# Calculated change in volume per atom and distance to the site's neighbours of antimony-doped crystals

This table holds change in volume per atom and distance to the site's neighbours for 17 antimony-doped crystals. The calculations used PET-OMat-S as implemented in UPET 0.3.1.

| crystal | crystal structure | defect | change in volume (%) | mean distance to neighbours (Å) |
|---|---|---|---|---|
| Zr2SiGeO8 | P-4m2 | Sb-doped, cell of 24 atoms | −3.4 | 1.98 |
| Ge3PbO8 | Immm | Sb-doped, cell of 24 atoms | 3.9 | 2.02 |
| CoPdO2 | R-3m | Sb-doped, cell of 28 atoms | 5.0 | 2.02 |
| Bi2O3 | P31c | Sb-doped, cell of 40 atoms | −0.3 | 2.02 |
| Mg2SiGeO6 | R3 | Sb-doped, cell of 40 atoms | 1.6 | 2.02 |
| RuO2 | Pa-3 | Sb-doped, cell of 24 atoms | 2.6 | 2.06 |
| Ge2SiN4 | Imma | Sb-doped, cell of 28 atoms | 2.8 | 2.07 |
| Cd2SnO4 | Imma | Sb-doped, cell of 28 atoms | 1.9 | 2.20 |
| PbTiO3 | I4/m | Sb-doped, cell of 40 atoms | −0.1 | 2.32 |
| GaCuTe2 | I-42d | Sb-doped, cell of 32 atoms | −0.2 | 2.59 |
| Al3AsP2 | P3m1 | Sb-doped, cell of 24 atoms | 2.2 | 2.59 |
| CoSi | P2_13 | Sb-doped, cell of 32 atoms | 2.9 | 2.64 |
| ZnCd3Se4 | P-43m | Sb-doped, cell of 32 atoms | 1.6 | 2.71 |
| Hf3Ru3As2P | P-6 | Sb-doped, cell of 27 atoms | 1.8 | 2.73 |
| Cd4TeSeS2 | Pmm2 | Sb-doped, cell of 32 atoms | 1.6 | 2.75 |
| CdHg2Te3 | P3m1 | Sb-doped, cell of 24 atoms | −0.3 | 2.77 |
| Pb2TeSe | P-1 | Sb-doped, cell of 32 atoms | 0.8 | 3.16 |

Of all crystals here, Sb-doped CoPdO2 has the largest change in volume per atom (5.0 %) and Sb-doped Zr2SiGeO8 the smallest change in volume per atom (−3.4 %). Knowing the distance to the site's neighbours of a crystal here does not tell much about its change in volume per atom.